Table: density, elastic constant C44, formation energy and Debye temperature of crystals that contain oxygen

Below are 15 crystals that contain oxygen. For each one, the table gives density, elastic constant C44, formation energy and Debye temperature. The values come from LDA calculations in GPAW 26.7.0.

| crystal | structure | density (g/cm³) | C44 (GPa) | formation energy (eV/atom) | elastic Debye temperature (K) |
|---|---|---|---|---|---|
| SrGeO3 | cubic perovskite | 6.426 | 155.9 | -2.6105 | 700.17 |
| BaTiO3 | cubic perovskite | 6.301 | 132.8 | -3.4790 | 636.92 |
| BaZrO3 | cubic perovskite | 6.470 | 92.2 | -3.6838 | 551.34 |
| KScTi2O6 | Fm-3m | 4.176 | 89.9 | -3.0235 | 764.41 |
| SrHfO3 | cubic perovskite | 7.732 | 83.3 | -3.6780 | 522.64 |
| HfO2 | fluorite | 11.212 | 77.0 | -3.8496 | 510.58 |
| MgZnO2 | P-4m2 | 4.448 | 73.9 | -2.2985 | 472.88 |
| ZrO2 | fluorite | 6.521 | 73.5 | -3.8533 | 653.30 |
| CeO2 | fluorite | 7.401 | 67.7 | -3.7680 | 488.15 |
| Sr2ZrPbO6 | P4/mmm | 6.747 | 64.6 | -2.8055 | 477.31 |
| BaTiO3 | R3m | 6.250 | 55.2 | -3.4811 | 486.76 |
| Ba2TaSbO6 | Fm-3m | 7.534 | 48.0 | -2.8421 | 392.60 |
| HfGeO4 | I-4m2 | 7.252 | 44.4 | -2.8264 | 429.47 |
| AlCuO2 | R-3m | 5.253 | 39.9 | -2.3451 | 635.34 |
| La2YAlO6 | R-3 | 6.490 | 33.7 | -3.6934 | 386.66 |

The elastic constant C44 ranges from 33.7 GPa for La2YAlO6 to 155.9 GPa for SrGeO3. Sort the crystals by Debye temperature. The elastic constant C44 then mostly rises along the list. So a higher Debye temperature tends to go with a higher elastic constant C44. The tendency does not hold for AlCuO2 and MgZnO2. The Debye temperature is 635.34 K for AlCuO2 and 472.88 K for MgZnO2. The elastic constant C44 is 39.9 GPa for AlCuO2 and 73.9 GPa for MgZnO2, so lower for AlCuO2. 3 crystals here contain strontium. Their mean elastic constant C44 is 101.3 GPa. For the others, it is 69.0 GPa.

With LDA, volumes tend to come out slightly too small. Densities are then slightly too high.